Calculated work function and density of states near the Fermi level of films that contain tungsten

Calculations with r2SCAN+rVV10, carried out in VASP, provide the work function and density of states near the Fermi level of the 14 films that contain tungsten listed below. Structural relaxation was carried out in advance with PBEsol, not with the method used for the values reported here.

| crystal | crystal structure | film | work function (eV) | DOS within 0.2 eV of the Fermi level (states/eV per atom) |
|---|---|---|---|---|
| FeW3(110) | Fm-3m | 8.7 Å | 4.94 | 0.85 |
| TiW(010) | Cmmm | 9.0 Å | 4.89 | 1.35 |
| AlCoCuW(110) | P4mm | 3.9 Å | 4.48 | 0.64 |
| VWSi4(010) | Cmmm | 3.9 Å | 4.46 | 1.12 |
| AgW3(010) | Cmmm | 4.4 Å | 4.60 | 1.00 |
| VWCN(11-20) | R3m | 9.0 Å | 4.48 | 0.53 |
| Ga13W6Si2(100) | – | 14 Å, Si at the surface | 4.68 | 0.45 |
| Nb4WO5(110) | – | 10 Å, W at the surface | 4.34 | 0.57 |
| ZrWN2(11-20) | P-6m2 | 3.6 Å | 3.02 | 0.46 |
| WMoSi2(10-10) | P-3m1 | 10.7 Å | 4.70 | 0.54 |
| WO2(100) | rutile | 12.4 Å | 6.15 | 0.32 |
| Ga13W6Ge2(100) | – | 14 Å, Ge at the surface | 4.62 | 0.48 |
| TiAl5AgW2(010) | Fmm2 | 6.7 Å | 4.44 | 0.79 |
| Nb2WMo2(10-11) | R-3m | 11.3 Å | 3.46 | 0.70 |

The highest density of states near the Fermi level in the table belongs to TiW(010) (1.35 states/eV per atom). The lowest belongs to WO2(100) (0.32 states/eV per atom). From these data, no systematic connection between density of states near the Fermi level and work function can be identified.